**Calculated change in volume per atom, distance to the site's neighbours and density of states near the Fermi level for point defects in crystals that contain zirconium**

The values of change in volume per atom, distance to the site's neighbours and density of states near the Fermi level shown here for 8 point defects in crystals that contain zirconium were obtained from calculations with PBEsol, run in the unnamed plane-wave code.

\begin{tabular}{lrrrrr}
\hline
crystal & crystal structure & defect & change in volume (\%) & mean distance to neighbours (Å) & DOS within 0.4 eV of the Fermi level (states/eV per atom) \\
\hline
ZrTaC2 & R-3m & 25\% W & -1.057 & 2.21 & 0.30 \\
ZrHfTi2Si8 & Cm & Nb-doped, cell of 24 atoms & 0.596 & 2.69 & 0.33 \\
ZrV2 & I4\_1/amd & 12.5\% Ta, +2.4\% biaxial strain in the (001) plane & -0.689 & 3.00 & 1.70 \\
ZrHfN2 & Pm & 16.7\% C & 1.245 & 2.27 & 0.29 \\
ZrTa3C4 & Pm-3m & Si-doped, cell of 32 atoms & 3.047 & 2.41 & 0.32 \\
Zr2Mo2SiC3 & P6\_3mc & 25\% Sc & -0.821 & 2.29 & 0.39 \\
Zr2SiGe & Pmn2\_1 & 25\% Ga & 0.891 & 2.76 & 0.34 \\
Zr6Co4Si5Ge & Cm & 16.7\% V & -3.084 & 2.97 & 0.72 \\
\hline
\end{tabular}

There is a general tendency for a larger distance to the site's neighbours to go with a higher density of states near the Fermi level. A departure from this pattern is seen for Nb-doped ZrHfTi2Si8 and Zr2Mo2SiC3 with 25% Sc. Their distances to the site's neighbours are 2.69 Å and 2.29 Å, so Nb-doped ZrHfTi2Si8 has the larger distance to the site's neighbours, but the densities of states near the Fermi level are 0.33 states/eV per atom and 0.39 states/eV per atom, so the density of states near the Fermi level of Nb-doped ZrHfTi2Si8 is lower. With distances to the site's neighbours of 3.00 Å and 2.97 Å, ZrV2 with 12.5% Ta and Zr6Co4Si5Ge with 16.7% V are almost alike in this respect, but the density of states near the Fermi level is 1.70 states/eV per atom for ZrV2 with 12.5% Ta and 0.72 states/eV per atom for Zr6Co4Si5Ge with 16.7% V. The distance to the site's neighbours ranges from 2.21 Å for ZrTaC2 with 25% W to 3.00 Å for ZrV2 with 12.5% Ta. Separating the table into crystals that contain carbon and those that do not gives mean distances to the site's neighbours of 2.30 Å for the 3 in the first group and 2.74 Å for the rest.